Using LDA in VASP, I worked out the density and net spin moment per atom for 10 crystals that contain lead, and these calculated values make up the table below.

```
crystal       structure  density (g/cm³)  net moment per atom (μB)
TiCrPb2O6        P4/mmm            8.947                     0.196
Fe3RuPb4             R3           12.883                     0.840
ZrRuPb2O6          Pmm2            8.997                     0.074
Cr2WMoPb4O12     I4/mmm            9.894                     0.224
Fe4Si3Pb             R3            8.712                     0.456
TiMnPb2O6        P4/mmm            9.017                     0.297
VSnPbC             P3m1            8.164                     0.338
Mn2Al2SiPb         P4mm            7.184                     0.453
EuTi2PbO6         I-42m            7.947                     0.678
MnAgPtPb          F-43m           13.682                     1.018
```

Of the crystals in the table, MnAgPtPb has the largest net spin moment per atom (1.018 μB) and ZrRuPb2O6 has the smallest net spin moment per atom (0.074 μB). No clear trend links the net spin moment per atom to the density in this set of results.